Table of crystals that contain tungsten with formation energies

What follows is a table of 16 crystals that contain tungsten. The formation energies in it were calculated at the PBEsol level with SIESTA. Keep in mind that the mean atomic mass comes from the formula, not from the calculations.

```
crystal    structure  formation energy (eV/atom)  mean atomic mass (u)
Nb2VWO8         Cmm2                       -2.60                 45.72
W3MoO12         P4mm                       -2.18                 52.47
W3MoO12         Amm2                       -2.18                 52.47
Li4WO4          I4/m                       -2.00                 30.62
Zn4WO7         F-43m                       -1.68                 46.45
TaNb2WP4        Amm2                       -0.94                 84.31
V3WP4          P-3m1                       -0.80                 57.57
WMoN2             Cc                       -0.74                 76.95
NbWCN          I-4m2                       -0.52                 75.69
W2MoSi5Ge         C2                       -0.35                 75.19
HfW2Mo3C6       P3m1                       -0.22                 75.51
WSiGe           Ibam                       -0.19                 94.85
TiAlWSn3          Cc                       -0.02                102.47
W3Mo            P2/m                        0.00                161.87
TiW7            Pm-3                        0.09                166.84
WSe3          P4/mbm                        0.14                105.19
```

On the whole, formation energy and mean atomic mass rise together here. Where the formation energy is higher, the mean atomic mass is usually higher as well. W2MoSi5Ge and TaNb2WP4 go against the trend. The formation energy is higher for W2MoSi5Ge (-0.35 eV/atom versus -0.94 eV/atom), but the mean atomic mass of W2MoSi5Ge (75.19 u) is lower than that of TaNb2WP4 (84.31 u). Splitting the table helps here: 5 crystals contain oxygen, with a mean formation energy of -2.13 eV/atom, while the others average -0.32 eV/atom.